For 12 crystals that contain hafnium, the effective hole mass and minimum direct gap were calculated with LAK using VASP. The results are given in the table below. These calculations were performed on structures previously relaxed with r2SCAN. The mean atomic mass column was determined from the composition alone and did not depend on the calculations.

<table>
<tr><th>crystal</th><th>hole mass (mₑ)</th><th>mean atomic mass (u)</th><th>minimum direct gap (eV)</th></tr>
<tr><td>KHf2BiS6 (P4/mmm)</td><td>0.7</td><td>80</td><td>0.8</td></tr>
<tr><td>Hf2Pb3O7 (I4/mmm)</td><td>0.6</td><td>91</td><td>2.7</td></tr>
<tr><td>ZrHfPb2O6 (P4mm)</td><td>0.6</td><td>78</td><td>3.0</td></tr>
<tr><td>HfSnPb2O6 (C2/m)</td><td>1.1</td><td>81</td><td>3.1</td></tr>
<tr><td>ZrHf2TiO8 (Cmmm)</td><td>2.1</td><td>52</td><td>3.2</td></tr>
<tr><td>Sr2HfTiO6 (Pmm2)</td><td>1.3</td><td>50</td><td>3.3</td></tr>
<tr><td>HfTiAl4O10 (Amm2)</td><td>1.1</td><td>31</td><td>3.9</td></tr>
<tr><td>HfTiO4 (C2/m)</td><td>3.4</td><td>48</td><td>3.9</td></tr>
<tr><td>ZrHf3O8 (Immm)</td><td>2.0</td><td>63</td><td>4.4</td></tr>
<tr><td>HfO2 (P4_2/mnm)</td><td>2.0</td><td>70</td><td>4.7</td></tr>
<tr><td>ZrHfO4 (P2_12_12)</td><td>2.7</td><td>56</td><td>5.1</td></tr>
<tr><td>Ca2HfSnO6 (C2/m)</td><td>2.2</td><td>47</td><td>5.1</td></tr>
</table>

On the whole, the effective hole mass and the minimum direct gap rose together: crystals whose effective hole mass was larger mostly also had a larger minimum direct gap. The trend was broken by ZrHf2TiO8 and HfTiAl4O10: although the effective hole mass was larger for ZrHf2TiO8 (2.1 mₑ) than for HfTiAl4O10 (1.1 mₑ), the minimum direct gap of ZrHf2TiO8 was smaller, at 3.2 eV against 3.9 eV. HfTiO4 and HfO2 also ran counter to the tendency, in that HfTiO4 had a larger effective hole mass than HfO2 (3.4 mₑ and 2.0 mₑ, respectively) but a minimum direct gap that was smaller (3.9 eV compared with 4.7 eV).